Mean nearest-neighbour distance and surface energy of films with (11-20) faces

We calculate the mean nearest-neighbour distance and surface energy of 15 films with (11-20) faces with MACE-MPA-0, running MACE 0.3.16, and collect the results in this table.

| crystal | crystal structure | film | mean nearest-neighbour distance (Å) | surface energy (J/m²) |
|---|---|---|---|---|
| CsIBr2(11-20) | R-3m | 12.8 Å | 3.00 | 0.07 |
| Nb3W2Mo(11-20) | P3m1 | 6.8 Å | 2.73 | 2.62 |
| ScCuTe2(11-20) | P3m1 | 6.3 Å | 2.66 | 0.42 |
| Al4Ag3(11-20) | R3m | 5.8 Å | 2.63 | 0.80 |
| RhRu(11-20) | R-3m | 6.7 Å | 2.62 | 2.65 |
| CuAu(11-20) | WC type | 5.7 Å | 2.58 | 0.87 |
| CoNiPt(11-20) | P3m1 | 5.2 Å | 2.44 | 2.05 |
| ZnHgSeS(11-20) | P3m1 | 6.1 Å | 2.40 | 0.21 |
| Ni(11-20) | hcp | 4.9 Å | 2.36 | 2.61 |
| MgZnSeS(11-20) | R3m | 4.0 Å | 2.35 | 0.31 |
| ZrCdSeC(11-20) | P3m1 | 4.0 Å | 2.19 | 0.52 |
| HfMoC(11-20) | P3m1 | 7.8 Å | 2.11 | 2.50 |
| NbN(11-20) | WC type | 4.4 Å | 2.11 | 2.49 |
| MgMoN2(11-20) | P6_3/mmc | 7.2 Å | 2.06 | 2.12 |
| La2ScAlO6(11-20) | R-3 | 5.6 Å | 1.99 | 0.94 |

The table's highest surface energy belongs to RhRu(11-20) (2.65 J/m²), its lowest to CsIBr2(11-20) (0.07 J/m²). The mean nearest-neighbour distance varies without any clear dependence on the surface energy. For the 3 crystals that contain selenium, the surface energy averages 0.35 J/m², compared with 1.68 J/m² for the rest.